Calculated densities of states near the Fermi level of crystals of space group P4/mmm

The following table gives calculated densities of states near the Fermi level for 7 crystals of space group P4/mmm. The calculations used AM05 as implemented in VASP. Before these calculations, the structures had been relaxed using PBEsol. The column for mean atomic mass reflects only the formula of each crystal, not any calculated property.

| crystal | mean atomic mass (u) | DOS within 0.2 eV of the Fermi level (states/eV per atom) |
|---|---|---|
| Mg2CdSnS4 | 51.0 | 0.08 |
| Mg2CdSnO4 | 43.0 | 0.10 |
| Mg2CdSnSe4 | 74.5 | 0.11 |
| RbLaTi2S6 | 51.2 | 0.22 |
| HfTi2PbO6 | 57.7 | 0.30 |
| HfNbPb2O6 | 78.2 | 0.34 |
| Zn3Ni2Cu | 62.8 | 0.35 |

The density of states near the Fermi level is highest for Zn3Ni2Cu, with 0.35 states/eV per atom, and lowest for Mg2CdSnS4, with 0.08 states/eV per atom. Crystals with a higher density of states near the Fermi level generally have a higher mean atomic mass as well. Take HfTi2PbO6 and Mg2CdSnSe4. The density of states near the Fermi level of HfTi2PbO6 is higher, 0.30 states/eV per atom against 0.11 states/eV per atom, but its mean atomic mass, 57.7 u, is lower than that of Mg2CdSnSe4, 74.5 u. Moving down the group in the series Mg2CdSnO4 0.10 states/eV per atom, Mg2CdSnS4 0.08 states/eV per atom, Mg2CdSnSe4 0.11 states/eV per atom alters the density of states near the Fermi level without a consistent rise or fall.